**Maximum zone-centre phonon frequency without LO shift and volume per atom in crystals of space group I4/mmm**

The maximum zone-centre phonon frequency without LO shift and volume per atom of 11 crystals of space group I4/mmm were calculated with PBEsol in SIESTA and are tabulated below. The mean atomic mass follows directly from the composition and is not a result of the calculations.

```
crystal   max. phonon at Γ, no LO shift (cm⁻¹)  volume per atom (Å³)  mean atomic mass (u)
InNi2Cu                                  249.2                  12.9                  73.9
Al2Ru                                    455.1                  13.8                  51.7
CaNi2Si2                                 371.7                  15.0                  42.7
TiGa3                                    277.3                  15.4                  64.3
CaC2                                    1848.0                  15.5                  21.4
TaGa3                                    233.2                  15.5                  97.5
Ag3Pt                                    195.5                  16.2                 129.7
CaPd2P2                                  460.2                  16.4                  63.0
Hf2Pd                                    175.2                  18.8                 154.5
Ag5Br4F                                  231.5                  22.8                  87.8
BaMg4                                    242.7                  30.7                  46.9
```

The highest maximum zone-centre phonon frequency without LO shift, 1848.0 cm⁻¹, belongs to CaC2, the lowest, 175.2 cm⁻¹, to Hf2Pd. A higher mean atomic mass tends to go with a lower maximum zone-centre phonon frequency without LO shift. Although the mean atomic mass of TiGa3 is higher than that of BaMg4 (64.3 u against 46.9 u), its maximum zone-centre phonon frequency without LO shift is higher (277.3 cm⁻¹ against 242.7 cm⁻¹). Crystals that contain calcium, 3 in number, average a maximum zone-centre phonon frequency without LO shift of 893.3 cm⁻¹, the others 257.5 cm⁻¹.